Results: mean nearest-neighbour distance and maximum zone-centre phonon frequency without LO shift of crystals that contain nickel

In the table, 10 crystals that contain nickel are listed together with their mean nearest-neighbour distance and maximum zone-centre phonon frequency without LO shift, obtained from PBEsol calculations performed in the unnamed plane-wave code. The column of mean atomic mass is given for reference and follows from the formula alone.

```
crystal   structure  mean nearest-neighbour distance (Å)  max. phonon at Γ, no LO shift (cm⁻¹)  mean atomic mass (u)
InNi2Ag     Heusler                               2.6329                                215.84                    85
InNiCu2       F-43m                               2.5778                                217.55                    75
Ni5AuSn6        R-3                               2.5406                                258.19                   100
ZrNiGe       P6_3mc                               2.4861                                263.37                    74
NiPtGe       P4/nmm                               2.3847                                285.80                   109
NbAlNiRu       P4mm                               2.5634                                328.83                    70
NiPtSiGe     P2_1/m                               2.3614                                371.89                    89
NbNi4P2    P4_2/mnm                               2.2544                                435.88                    56
TiNi6Si4      P-6m2                               2.2771                                459.07                    47
Ni3O4         Fd-3m                               1.8903                                649.95                    34
```

An inverse relation between mean nearest-neighbour distance and maximum zone-centre phonon frequency without LO shift is observed: a larger mean nearest-neighbour distance mostly goes with a lower maximum zone-centre phonon frequency without LO shift. A counterexample is NbAlNiRu, whose mean nearest-neighbour distance (2.5634 Å) is larger than that of ZrNiGe (2.4861 Å) but whose maximum zone-centre phonon frequency without LO shift (328.83 cm⁻¹) is higher than the value for ZrNiGe (263.37 cm⁻¹). The lowest maximum zone-centre phonon frequency without LO shift was calculated for InNi2Ag, 215.84 cm⁻¹, whereas Ni3O4 reaches the highest maximum zone-centre phonon frequency without LO shift in the set, 649.95 cm⁻¹.